### Calculated outward shift of the neighbours, gap between filled and empty levels and maximum shift of a host atom of point defects in crystals that contain germanium

All values in the table are calculated. They cover the outward shift of the neighbours, gap between filled and empty levels and maximum shift of a host atom of 7 point defects in crystals that contain germanium and come from PBEsol runs in GPAW.

```
crystal  crystal structure                                                                                          defect  mean outward shift of neighbours (Å)  gap between filled and empty levels (eV)  max. shift of a host atom (Å)
Si9Ge                  R3m                                               Ge-on-Si antisite (site 2 of 9), cell of 30 atoms                                  0.04                                      0.40                          0.040
SiGe7                 C2/m                                               Si-on-Ge antisite (site 5 of 5), cell of 32 atoms                                 -0.04                                      0.22                          0.041
Si3Ge                 Amm2  Ge-on-Si antisite (next to 4 Si), +0.75% biaxial strain in the (11-20) plane, cell of 32 atoms                                  0.03                                      0.14                          0.042
Si5GeN8                 Pm                                               Ge-on-Si antisite (site 2 of 5), cell of 28 atoms                                  0.08                                      3.92                          0.087
SiGe5N8                 Pm                                                       N vacancy (site 6 of 8), cell of 27 atoms                                 -0.11                                      0.00                          0.145
GeSnSeS                R3m                                                                    Sn vacancy, cell of 27 atoms                                  0.07                                      0.00                          0.161
Si3Ge5                  Cm                                                      Ge vacancy (site 4 of 5), cell of 31 atoms                                 -0.39                                      0.00                          0.494
```

Crystals with a larger gap between filled and empty levels tend to have a smaller maximum shift of a host atom. Compare the Ge-on-Si antisite in Si5GeN8 and the Si-on-Ge antisite in SiGe7: 3.92 eV against 0.22 eV for the gap between filled and empty levels, but 0.087 Å against 0.041 Å for the maximum shift of a host atom, so the maximum shift of a host atom of the Ge-on-Si antisite in Si5GeN8 is larger despite its larger gap between filled and empty levels.